This page collects 11 crystals that contain cobalt together with their densities of states near the Fermi level, which we calculated with PW91 using FLEUR MaX-R8.1. Structure relaxation was done separately with PBEsol before the calculations shown here. Note on the columns: the mean atomic mass follows from the formula alone and does not depend on the calculations.

| crystal | mean atomic mass (u) | DOS within 0.2 eV of the Fermi level (states/eV per atom) |
|---|---|---|
| Co3Pd (Cmmm) | 71 | 1.2 |
| NbCo4Mo (F-43m) | 71 | 1.8 |
| CoNiPt (P3m1) | 104 | 1.1 |
| CoCuSn (P6_3/mmc) | 80 | 0.7 |
| NbGaCo2 (P4/mmm) | 70 | 0.7 |
| CoNiB (Ima2) | 43 | 1.0 |
| CoCuPd (P-3m1) | 76 | 0.9 |
| CoSi (NiAs type) | 44 | 0.5 |
| CoNiPd (P3m1) | 75 | 1.2 |
| AlCo2Ag (Heusler) | 63 | 1.3 |
| AlCo2Ru (Heusler) | 61 | 0.7 |

No clear trend links the density of states near the Fermi level to the mean atomic mass in the data shown here. The density of states near the Fermi level ranges from 0.5 states/eV per atom for CoSi up to 1.8 states/eV per atom for NbCo4Mo.